## Results for crystals of three elements: mean nearest-neighbour distance, density and density of states near the Fermi level

The table below lists mean nearest-neighbour distance, density and density of states near the Fermi level for 14 crystals of three elements, all calculated with PBE in VASP.

```
crystal    structure  mean nearest-neighbour distance (Å)  density (g/cm³)  DOS within 0.2 eV of the Fermi level (states/eV per atom)
Mn3Zn2Tl      P4/mmm                                 2.69              8.7                                                        0.7
Fe2Ni5Pt3     P4/mmm                                 2.51             13.0                                                        1.1
Ta2MoSi6        C222                                 2.56              8.1                                                        0.3
Hf2InS3        P-3m1                                 2.72              7.1                                                        0.4
AlMoN2         P-3m1                                 2.07              6.7                                                        0.3
AlCoRu          I4mm                                 2.53              8.1                                                        0.7
LiGeB4          Pmmm                                 1.99              3.6                                                        0.2
LaOs3Pb2      P6/mmm                                 2.87             14.5                                                        1.3
Li2CdPb      Heusler                                 2.97              6.8                                                        0.3
Mg3CuO4        Pm-3m                                 2.12              4.4                                                        0.2
HfTaW4         F-43m                                 2.82             16.9                                                        0.5
InCu6Sn       P4/mmm                                 2.73              8.8                                                        0.3
TiAgRu2      Heusler                                 2.70              9.8                                                        1.0
VRe3P4          Pmm2                                 2.40             10.9                                                        0.4
```

If you compare crystals two at a time, the one with the higher density mostly also has the higher density of states near the Fermi level. Look at HfTaW4 and TiAgRu2 to see that the rule is not strict: HfTaW4 has a higher density (16.9 g/cm³ against 9.8 g/cm³), but a lower density of states near the Fermi level (0.5 states/eV per atom against 1.0 states/eV per atom). Looking at the density, HfTaW4 sits at the top with 16.9 g/cm³, while LiGeB4 is at the bottom with 3.6 g/cm³. As a rule, PBE overestimates volumes slightly and so underestimates densities slightly.